### Crystals that contain phosphorus, with computed formation energies

Calculations with PBEsol in VASP 6.6.1 were carried out for 6 crystals that contain phosphorus, and the resulting formation energies are tabulated below. Unlike the other columns, the mean atomic mass is obtained from the formula alone and was not calculated.

```
crystal        structure  mean atomic mass (u)  formation energy (eV/atom)
HfPtSiP           P4/nmm                   108                      -0.696
La5As4P             Immm                   103                      -1.542
In6PN5              P31m                    66                      -0.005
Al2Ga4SbAs3P2         Cm                    62                      -0.306
AlGa2InP4          I-42m                    51                      -0.385
Si3Ge3P8              C2                    39                       0.102
```

Of the crystals listed, Si3Ge3P8 has the highest formation energy (0.102 eV/atom), while La5As4P has the lowest formation energy (-1.542 eV/atom). As a rule, though not without exceptions, the mean atomic mass is lower for those crystals whose formation energy is higher. The trend does not hold for In6PN5 and AlGa2InP4: although In6PN5 has the higher formation energy of the two (-0.005 eV/atom against -0.385 eV/atom), its mean atomic mass of 66 u is higher than the 51 u of AlGa2InP4.